## The linear thermal expansion coefficient at 300 K and bulk modulus of crystals of three elements

For this comparison I took 16 crystals of three elements and calculated their linear thermal expansion coefficient at 300 K and bulk modulus with PBEsol, using Quantum ESPRESSO 7.5. I include the mean atomic mass for reference. It depends only on the formula.

```json
[
  {"crystal": "Na4Br3Cl", "structure": "Pm-3m", "linear thermal expansion at 300 K (×10⁻⁶/K)": 41, "mean atomic mass (u)": 45.9, "bulk modulus (GPa)": 22.3},
  {"crystal": "CsRb3Br4", "structure": "Pm-3m", "linear thermal expansion at 300 K (×10⁻⁶/K)": 41, "mean atomic mass (u)": 88.6, "bulk modulus (GPa)": 13.5},
  {"crystal": "KNaSe", "structure": "half-Heusler", "linear thermal expansion at 300 K (×10⁻⁶/K)": 30, "mean atomic mass (u)": 47.0, "bulk modulus (GPa)": 20.8},
  {"crystal": "CdSnF6", "structure": "R-3", "linear thermal expansion at 300 K (×10⁻⁶/K)": 30, "mean atomic mass (u)": 43.1, "bulk modulus (GPa)": 14.6},
  {"crystal": "Sr2TeSe", "structure": "P4/mmm", "linear thermal expansion at 300 K (×10⁻⁶/K)": 16, "mean atomic mass (u)": 95.5, "bulk modulus (GPa)": 39.7},
  {"crystal": "TiInAu2", "structure": "Heusler", "linear thermal expansion at 300 K (×10⁻⁶/K)": 15, "mean atomic mass (u)": 139.2, "bulk modulus (GPa)": 144.8},
  {"crystal": "Zr4PN3", "structure": "Pm-3m", "linear thermal expansion at 300 K (×10⁻⁶/K)": 10, "mean atomic mass (u)": 54.7, "bulk modulus (GPa)": 216.1},
  {"crystal": "ZnAlRh2", "structure": "P4/mmm", "linear thermal expansion at 300 K (×10⁻⁶/K)": 9, "mean atomic mass (u)": 74.5, "bulk modulus (GPa)": 208.7},
  {"crystal": "AlGaRu2", "structure": "Heusler", "linear thermal expansion at 300 K (×10⁻⁶/K)": 9, "mean atomic mass (u)": 74.7, "bulk modulus (GPa)": 225.7},
  {"crystal": "Zr2HfN3", "structure": "I4/mmm", "linear thermal expansion at 300 K (×10⁻⁶/K)": 6, "mean atomic mass (u)": 67.2, "bulk modulus (GPa)": 275.6},
  {"crystal": "Zr3TiH8", "structure": "I4/mmm", "linear thermal expansion at 300 K (×10⁻⁶/K)": 6, "mean atomic mass (u)": 27.5, "bulk modulus (GPa)": 141.2},
  {"crystal": "HfNbB4", "structure": "Pmmm", "linear thermal expansion at 300 K (×10⁻⁶/K)": 5, "mean atomic mass (u)": 52.4, "bulk modulus (GPa)": 282.3},
  {"crystal": "YZrB4", "structure": "Pmmm", "linear thermal expansion at 300 K (×10⁻⁶/K)": 5, "mean atomic mass (u)": 37.2, "bulk modulus (GPa)": 208.2},
  {"crystal": "BaSb2O6", "structure": "P-31m", "linear thermal expansion at 300 K (×10⁻⁶/K)": 5, "mean atomic mass (u)": 53.0, "bulk modulus (GPa)": 92.6},
  {"crystal": "MgTi3B8", "structure": "P6/mmm", "linear thermal expansion at 300 K (×10⁻⁶/K)": 5, "mean atomic mass (u)": 21.2, "bulk modulus (GPa)": 233.3},
  {"crystal": "Mo3P2C", "structure": "R32", "linear thermal expansion at 300 K (×10⁻⁶/K)": 5, "mean atomic mass (u)": 60.3, "bulk modulus (GPa)": 268.8}
]
```

As a rule of thumb, the linear thermal expansion coefficient at 300 K and the bulk modulus pull in opposite directions here: where the linear thermal expansion coefficient at 300 K is larger, the bulk modulus tends to be lower. The rule does not hold for AlGaRu2 compared with BaSb2O6. Its linear thermal expansion coefficient at 300 K is larger (9 ×10⁻⁶/K versus 5 ×10⁻⁶/K), but its bulk modulus is higher (225.7 GPa versus 92.6 GPa). Of all the crystals in the table, HfNbB4 has the highest bulk modulus, 282.3 GPa. The lowest bulk modulus, 13.5 GPa, belongs to CsRb3Br4.